Minimum direct gaps in a set of crystals of space group P4/mmm

Calculations with WC in SIESTA provide the minimum direct gaps of 20 crystals of space group P4/mmm, which are given in the table below. The geometries entering these calculations come from an earlier relaxation with PBE. The column with the mean atomic mass requires no calculation, since it is determined by the formula alone.

```
crystal      minimum direct gap (eV)  mean atomic mass (u)
Ba2TiSnO6                      1.687                    54
LiHf2BiO6                      2.449                    67
Ba2NbInO6                      1.344                    58
Ba2TaGaO6                      1.687                    62
Ba2HfTiO6                      1.942                    60
Ba2ZrSnO6                      2.922                    58
Pb2SeS                         0.367                   131
TiSiPb2O6                      1.481                    59
Sr2HfTiO6                      2.103                    50
NaLaZr2O6                      3.230                    44
Ba2InPO6                       0.884                    52
ZrSnPb2O6                      2.196                    72
LiTi2BiO6                      2.289                    41
Ba4Ti5PbO15                    1.927                    49
Ba4Sn5PbO15                    0.778                    64
ZrHfPb2O6                      2.244                    78
Ba2ZrPbO6                      1.284                    67
ZrTiPb2O6                      1.660                    65
BaSrZr2O6                      3.130                    50
Ba4Hf5PbO15                    3.374                    76
```

The largest minimum direct gap is found for Ba4Hf5PbO15 and the smallest for Pb2SeS. Sorting the crystals by mean atomic mass gives no recognizable order in the minimum direct gap. With mean atomic mass values of 58 u and 59 u, Ba2ZrSnO6 and TiSiPb2O6 are close in this respect. Their minimum direct gaps, 2.922 eV and 1.481 eV, are not.